# Net spin moment per atom and formation energy for a set of crystals of four elements

The table below lists the net spin moment per atom and formation energy of 10 crystals of four elements, which we calculate with PBE in GPAW 26.7.0. The mean atomic mass is given by the formula and is not a calculated result.

| crystal | net moment per atom (μB) | formation energy (eV/atom) | mean atomic mass (u) |
|---|---|---|---|
| Ba2TaFeO6 (Fm-3m) | 0.50 | −2.5416 | 60.7 |
| MnZnCo2F8 (Pm) | 0.92 | −1.9848 | 32.5 |
| Mg3ZnCoO5 (Imm2) | 0.30 | −1.9693 | 27.7 |
| SrRu2PbO6 (Imm2) | 0.37 | −1.3564 | 59.3 |
| NaNbCrS4 (P2/m) | 0.36 | −0.9885 | 42.3 |
| BaCoCO2 (P4/mmm) | 0.16 | −0.5332 | 48.1 |
| Mn3CoNiPd (P4mm) | 2.26 | −0.0473 | 64.8 |
| Mn6InAuC2 (P4/mmm) | 1.43 | 0.0034 | 66.5 |
| FeCoNiPd (P31m) | 1.38 | 0.0392 | 70.0 |
| Fe4Co2AgAu (Pmmm) | 1.76 | 0.1627 | 80.8 |

The table shows a general tendency for the formation energy to increase along with the mean atomic mass, although not in every case. Ba2TaFeO6 and NaNbCrS4 go against this tendency: Ba2TaFeO6 has the higher mean atomic mass (60.7 u against 42.3 u), yet its formation energy is lower (−2.5416 eV/atom against −0.9885 eV/atom). The formation energy is highest for Fe4Co2AgAu, at 0.1627 eV/atom, and lowest for Ba2TaFeO6, at −2.5416 eV/atom. The 4 crystals that contain oxygen have a mean formation energy of −1.6001 eV/atom, the others a mean of −0.4692 eV/atom.